## Table of crystals that contain antimony with bulk modulus and mean nearest-neighbour distance

The table lists bulk modulus and mean nearest-neighbour distance for 10 crystals that contain antimony. We compute all values with PBE in VASP.

| crystal | bulk modulus (GPa) | mean nearest-neighbour distance (Å) |
|---|---|---|
| AlGaIn4Sb6 (P3m1) | 39.25 | 2.7819 |
| Nb6BiSb (Pm-3) | 166.14 | 2.7196 |
| AlGa3Sb2As2 (P3m1) | 53.22 | 2.5459 |
| AlIn2SbAs2 (Imm2) | 50.19 | 2.6364 |
| AlGaBiSb (P3m1) | 41.25 | 2.7265 |
| GaAlSb2 (Pmn2_1) | 47.52 | 2.6915 |
| Al3SbPN (P3m1) | 70.10 | 2.1936 |
| Al4In2Sb4AsP (P3m1) | 48.86 | 2.6186 |
| GaIn2Sb2P (Imm2) | 44.38 | 2.5998 |
| Li3SbTe4 (P-43m) | 5.75 | 2.7920 |

The bulk modulus is highest for Nb6BiSb (166.14 GPa) and lowest for Li3SbTe4 (5.75 GPa). The table shows the bulk modulus mostly running against the mean nearest-neighbour distance: larger mean nearest-neighbour distance, lower bulk modulus.

Compare Nb6BiSb with GaIn2Sb2P: the mean nearest-neighbour distance of Nb6BiSb is larger (2.7196 Å against 2.5998 Å), and still its bulk modulus is higher, at 166.14 GPa against 44.38 GPa. The mean nearest-neighbour distance hardly separates Nb6BiSb (2.7196 Å) from AlGaBiSb (2.7265 Å). The bulk modulus does, with 166.14 GPa against 41.25 GPa.